Computed minimum optical phonon frequency, density and maximum zone-centre phonon frequency without LO shift of crystals of four elements

The table lists minimum optical phonon frequency, density and maximum zone-centre phonon frequency without LO shift for 9 crystals of four elements, calculated at the PET-OMAD-S level with UPET. Mean atomic masses are taken from the formulas rather than computed.

| crystal | mean atomic mass (u) | min. optical phonon at Γ (cm⁻¹) | density (g/cm³) | max. phonon at Γ, no LO shift (cm⁻¹) |
|---|---|---|---|---|
| SrAlSnH (P3m1) | 58.6 | 109.47 | 4.5 | 1257.2 |
| Zn4SiSn3As8 (C2) | 77.8 | 43.27 | 5.4 | 371.4 |
| V2AgBiO7 (C2) | 48.2 | 56.34 | 5.4 | 879.9 |
| In3SbAsP (Cm) | 95.4 | 45.48 | 5.4 | 302.6 |
| AlGa7Sb2As6 (R3) | 75.5 | 56.92 | 5.7 | 310.9 |
| Cd4Hg2Se5S (P3m1) | 106.5 | 17.93 | 6.4 | 251.9 |
| ZrTiNbN3 (Imm2) | 45.7 | 131.94 | 7.2 | 583.3 |
| Nb3Au2TeS6 (P-62m) | 82.7 | -32.40 | 7.4 | 445.2 |
| InCuAgPd (P3m1) | 98.2 | 64.06 | 10.1 | 214.5 |

Mean atomic mass and maximum zone-centre phonon frequency without LO shift tend to move in opposite directions across the table. One departure: SrAlSnH exceeds ZrTiNbN3 in mean atomic mass (58.6 u against 45.7 u), while its maximum zone-centre phonon frequency without LO shift of 1257.2 cm⁻¹ is higher than the 583.3 cm⁻¹ of ZrTiNbN3. The maximum zone-centre phonon frequency without LO shift ranges from 214.5 cm⁻¹ for InCuAgPd to 1257.2 cm⁻¹ for SrAlSnH. Phonon frequencies listed as negative are imaginary, so the structure in this form is not dynamically stable.